Below are 9 crystals of two elements with their product of resistivity and mean free path and formation energy. Each value was calculated in VASP with LAK.

```
crystal           resistivity × mean free path (×10⁻¹⁶ Ω m²)  formation energy (eV/atom)
PtRu (WC type)                                           5.6                      0.1150
IrRu (WC type)                                           5.1                     -0.0466
VW (CsCl type)                                           5.8                     -0.0537
VMo (CsCl type)                                          6.5                     -0.1103
MoC (WC type)                                           18.7                     -0.1290
AlCu (CsCl type)                                        10.2                     -0.1439
TiH2 (fluorite)                                         11.3                     -0.4889
TiH2 (I4/mmm)                                           16.8                     -0.4932
VRe (CsCl type)                                         13.0                     -0.4986
```

The largest product of resistivity and mean free path belongs to MoC (18.7 ×10⁻¹⁶ Ω m²). The smallest product of resistivity and mean free path belongs to IrRu (5.1 ×10⁻¹⁶ Ω m²). Crystals with a larger product of resistivity and mean free path mostly have a lower formation energy. There are exceptions. One exception is MoC. It has a larger product of resistivity and mean free path than TiH2 (fluorite) (18.7 ×10⁻¹⁶ Ω m² against 11.3 ×10⁻¹⁶ Ω m²), but its formation energy is higher (-0.1290 eV/atom against -0.4889 eV/atom).